This table holds calculated minimum direct gaps for 16 crystals that contain carbon. The calculations were done in FLEUR at the WC level. All structures come from a preceding relaxation carried out with PBEsol. One column, the mean atomic mass, comes from the formula rather than from the calculations.

```
crystal,minimum direct gap (eV),mean atomic mass (u)
Be2C (antifluorite),4.2,10.0
SiC (wurtzite),3.9,20.0
TiCO4 (F-43m),3.8,20.6
SiC (R3m),2.9,20.0
SiSnC2 (P-4m2),2.0,42.7
GeSiC2 (P-4m2),1.8,31.2
LiGaC (half-Heusler),1.6,29.6
GeSnC2 (P-4m2),1.5,53.8
TiSiC2 (R3m),1.4,25.0
Ti2Si3C5 (P3m1),1.2,24.0
SnC (wurtzite),0.9,65.4
SnC (zinc blende),0.8,65.4
HfSi4C5 (I-4m2),0.6,35.1
TaRuCN (R3m),0.5,77.0
ScIn3C3 (P6_3/mmc),0.4,60.8
GePbC2 (P-4m2),0.4,76.0
```

Crystals with a higher mean atomic mass mostly have a smaller minimum direct gap. Compare SiSnC2 with Ti2Si3C5. The mean atomic mass of SiSnC2 is higher (42.7 u against 24.0 u), while its minimum direct gap is larger (2.0 eV against 1.2 eV), contrary to the tendency.